We calculated the maximum atomic spin moment and degree of spin polarisation near the Fermi level of 13 crystals of space group P3m1. The method was PW91, and the program was GPAW 26.7.0. The results are in the table. The geometries came from an earlier relaxation with PBEsol.

```
crystal    max. spin moment of an atom (μB)  degree of spin polarisation (%)
CrCuTeSe                              2.839                            66.93
MnZnCd2O4                             4.152                            57.67
Fe2Co5Pt3                             2.531                            54.95
Co5Ni2Pt3                             1.871                            52.55
In4CoCu3                              1.272                            42.71
ZnCd2CuO4                             0.297                            42.55
AlCoRh                                0.960                            34.76
CrCoTeSe                              3.047                            28.03
Al4CoCu3                              0.986                            22.20
MnFePt                                3.072                            18.08
MnFePd                                3.137                             6.32
Co3Ru2Mo                              1.238                             3.60
Co3Ru2W                               1.240                             1.92
```

The maximum atomic spin moment was largest for MnZnCd2O4 (4.152 μB) and smallest for ZnCd2CuO4 (0.297 μB). We looked for a link between degree of spin polarisation near the Fermi level and maximum atomic spin moment. The table showed none that was clear. The mean maximum atomic spin moment was 3.454 μB for the 3 crystals that contain manganese. It was 1.628 μB for all other crystals.